## Volume per atom and band gap of crystals that contain arsenic

We calculated the volume per atom and band gap of 8 crystals that contain arsenic with r2SCAN, using VASP. The results are listed below.

| crystal | structure | volume per atom (Å³) | band gap (eV) |
|---|---|---|---|
| Al5As4P | Cm | 22.361 | 1.79 |
| Y2Mg3As4 | P-43m | 28.917 | 1.62 |
| B5As2P3 | Imm2 | 12.434 | 1.27 |
| CsZnAs | P-6m2 | 30.682 | 0.74 |
| AlGaIn2Sb2As2 | P-4m2 | 28.625 | 0.35 |
| ZnSnAs2 | Ama2 | 25.318 | 0.00 |
| GaAs3N4 | P-4m2 | 13.858 | 0.00 |
| GaIn5As5N | P3m1 | 25.685 | 0.00 |

Y2Mg3As4 and AlGaIn2Sb2As2 have nearly the same volume per atom, 28.917 Å³ and 28.625 Å³, but clearly different band gaps: 1.62 eV and 0.35 eV. In this table the volume per atom and the band gap show no clear relation. Averaged over the 3 crystals that contain gallium, the band gap is 0.12 eV. For the rest it is 1.08 eV.